For 8 point defects in crystals that contain selenium, the maximum gap near the Fermi level, substitution energy and change in volume per atom were calculated with the unnamed plane-wave code at the HSE06 level and are given in the table.

\begin{tabular}{lrrrrr}
\hline
crystal & crystal structure & defect & max. gap near the Fermi level (eV) & substitution energy (eV) & change in volume (\%) \\
\hline
Mg2CdSeS2 & Cmc2\_1 & Be-doped, cell of 36 atoms & 3.351 & 1.273 & -2.4 \\
PbSe & rock salt & Ni-doped, cell of 32 atoms & 0.849 & 0.797 & -0.4 \\
Cu2GeSe2S & Cmc2\_1 & P-doped, cell of 36 atoms & 0.983 & 0.919 & -0.2 \\
Cu3PSe4 & I-42m & As-doped, cell of 32 atoms & 0.887 & 0.222 & 1.0 \\
In2SeS2 & I4\_1md & P-doped, cell of 40 atoms & 1.613 & 2.181 & 1.0 \\
Zn4BeTe2Se3 & Imm2 & Ga-doped, cell of 30 atoms & 1.529 & 1.672 & 1.3 \\
Bi2SeO2 & I4/mmm & Te-doped, cell of 25 atoms & 0.954 & 0.527 & 2.0 \\
ZnSe & wurtzite & Pb-doped, cell of 36 atoms & 1.589 & 1.752 & 3.2 \\
\hline
\end{tabular}

A larger maximum gap near the Fermi level usually goes together with a higher substitution energy in this table. This does not hold for Be-doped Mg2CdSeS2 and Pb-doped ZnSe: Be-doped Mg2CdSeS2 has the larger maximum gap near the Fermi level of the two, 3.351 eV compared with 1.589 eV, while its substitution energy of 1.273 eV is lower than the 1.752 eV of Pb-doped ZnSe. The mean maximum gap near the Fermi level is 1.982 eV for the 3 crystals that contain sulfur and 1.162 eV for all other crystals in the table. The defects are neutral, and their energies are for atoms exchanged with the pure elements.